We calculated the change in volume per atom, density of states near the Fermi level, substitution energy and distance to the site's neighbours of 13 point defects in crystals that contain sulfur. The method was PBE+D3(BJ), and the program was the unnamed code. The results are in the table.

```
crystal     crystal structure                      defect  change in volume (%)  DOS within 0.4 eV of the Fermi level (states/eV per atom)  substitution energy (eV)  mean distance to neighbours (Å)
VSnS4                    P2/m  Al-doped, cell of 24 atoms                -1.957                                                       0.44                    -1.389                            2.401
TaMoSe2S2               P-6m2  Cl-doped, cell of 24 atoms                 0.487                                                       0.30                    -0.465                            2.560
PdS2                     Pbca  Rh-doped, cell of 24 atoms                -8.121                                                       0.59                    -0.132                            2.401
Ge2Se3S                  P3m1  Sb-doped, cell of 24 atoms                 1.944                                                       0.34                     0.169                            2.538
Hf2Te2SeS                  Cm  Cl-doped, cell of 24 atoms                 0.139                                                       0.24                     0.184                            2.652
Pt3SnSe6S2               P3m1  As-doped, cell of 48 atoms                -0.320                                                       0.21                     0.321                            2.516
Pt4TeSe6S                P3m1  Bi-doped, cell of 48 atoms                 1.327                                                       0.29                     0.346                            2.733
TaS3                   P2_1/m  Se-doped, cell of 48 atoms                 0.594                                                       0.12                     0.629                            2.657
VWSeS3                   P3m1  Cr-doped, cell of 24 atoms                -0.856                                                       0.30                     0.645                            2.370
Pt3Se4S2                P-3m1  Bi-doped, cell of 36 atoms                 3.418                                                       0.23                     1.240                            2.784
Ti2Se3S                  P3m1  As-doped, cell of 24 atoms                -1.081                                                       0.35                     1.452                            2.554
HfNbS4                  P-3m1  Sb-doped, cell of 24 atoms                 4.414                                                       0.24                     2.455                            2.609
Pd2Te2SeS                P3m1   N-doped, cell of 36 atoms                -1.804                                                       0.47                     3.698                            2.216
```

Knowing the substitution energy did not help to predict the change in volume per atom here. The two were not clearly related. The highest substitution energy belonged to N-doped Pd2Te2SeS. It came to 3.698 eV. The lowest belonged to Al-doped VSnS4, at -1.389 eV. The defects were neutral. Their energies were taken for atoms exchanged with the pure elements.